Crystals of space group P4/nmm, calculated elastic constant C12, density and Young's modulus

Below are calculated values of the elastic constant C12, density and Young's modulus for 12 crystals of space group P4/nmm. The method throughout was r2SCAN, run in the unnamed code.

| crystal | C12 (GPa) | density (g/cm³) | Young's modulus (GPa) |
|---|---|---|---|
| HfTaC2 | 180.0 | 13.6 | 532.7 |
| WSiAs | 154.2 | 10.3 | 222.6 |
| ThBrN | 48.5 | 8.0 | 67.5 |
| HfSiS | 81.0 | 7.9 | 239.3 |
| MoSiAs | 143.8 | 7.2 | 231.9 |
| ZrTiCu | 108.7 | 6.5 | 107.5 |
| LiMgBi | 26.4 | 5.8 | 58.5 |
| RbMgBi | 7.0 | 4.9 | 31.4 |
| BaClF | 26.0 | 4.5 | 54.5 |
| MoO3 | 147.4 | 4.2 | 178.0 |
| NaMgSb | 4.9 | 3.4 | 44.6 |
| NaMgP | 4.9 | 2.0 | 62.2 |

By and large, the elastic constant C12 rises with the Young's modulus. Crystals whose Young's modulus is higher tend to have an elastic constant C12 that is higher. It does not hold for HfSiS against MoO3: Young's modulus 239.3 GPa against 178.0 GPa, but elastic constant C12 81.0 GPa against 147.4 GPa, so the elastic constant C12 of HfSiS is lower.

NaMgP and BaClF also break the pattern. Although NaMgP has a higher Young's modulus than BaClF (62.2 GPa and 54.5 GPa respectively), its elastic constant C12 is lower: 4.9 GPa, compared with 26.0 GPa. Mean Young's modulus: 49.2 GPa for the 4 crystals that contain magnesium, 204.2 GPa for all the others.